The table below lists density of states near the Fermi level and work function for 12 films with (11-20) faces, all calculated with RPBE in SIESTA. The geometries used here come from an earlier relaxation with PBEsol.

```
crystal	crystal structure	film	DOS within 0.2 eV of the Fermi level (states/eV per atom)	work function (eV)
NaMoO2(11-20)	R-3m	8.5 Å	0.4	1.90
Mo2N(11-20)	R-3m	7.2 Å	0.9	3.59
TaNbC2(11-20)	P-6m2	7.6 Å	0.4	3.33
Al3Cu4(11-20)	R-3m	5.4 Å	0.4	3.94
Al3Ag(11-20)	–	10 Å, Ag at the surface	0.4	3.84
Al21Ag5Hg2(11-20)	–	10 Å, Hg at the surface	0.4	3.80
La2CuAgSi2(11-20)	P-6m2	8.5 Å	0.6	2.85
FeNi(11-20)	WC type	4.9 Å	1.0	3.75
TaC(11-20)	WC type	6.0 Å	0.4	3.33
ScTaC2(11-20)	R-3m	4.8 Å	0.5	3.42
CoNiPd(11-20)	P3m1	3.9 Å	1.4	4.15
CuAuSn2(11-20)	P-3m1	8.5 Å	0.4	4.20
```

Across these crystals, densities of states near the Fermi level and work functions vary without evident connection.